# Calculated shear modulus and volume per atom of crystals of space group I-42m that contain tellurium

For this report I calculated the shear modulus and volume per atom of 9 crystals of space group I-42m that contain tellurium, using PET-OMat-S+D3(BJ) in UPET, and the results are gathered in the table below.

| crystal | shear modulus (GPa) | volume per atom (Å³) |
|---|---|---|
| Zn2BeHgTe4 | 22 | 28.03 |
| Cu2HgGeTe4 | 18 | 28.22 |
| MgCu2GeTe4 | 18 | 27.83 |
| Al2CuAgTe4 | 17 | 28.37 |
| AlAgHg2Te4 | 14 | 32.48 |
| Cd4TeSeS2 | 14 | 28.27 |
| InAgHg2Te4 | 13 | 34.33 |
| TlAgHg2Te4 | 13 | 34.97 |
| K2AlInTe4 | 12 | 32.30 |

Broadly speaking, the shear modulus falls as the volume per atom rises, though there are some exceptions. One exception concerns InAgHg2Te4 and K2AlInTe4. The volume per atom is larger for InAgHg2Te4 (34.33 Å³) than for K2AlInTe4 (32.30 Å³), while the shear modulus of InAgHg2Te4, at 13 GPa, is higher than that of K2AlInTe4, at 12 GPa. The mean volume per atom is 32.54 Å³ for the 4 crystals that contain silver and 28.93 Å³ for all the others. Zn2BeHgTe4 (volume per atom 28.03 Å³) and Cd4TeSeS2 (volume per atom 28.27 Å³) are nearly identical in volume per atom but not in shear modulus, which is 22 GPa and 14 GPa respectively. The volume per atom ranges from 27.83 Å³ for MgCu2GeTe4 up to 34.97 Å³ for TlAgHg2Te4.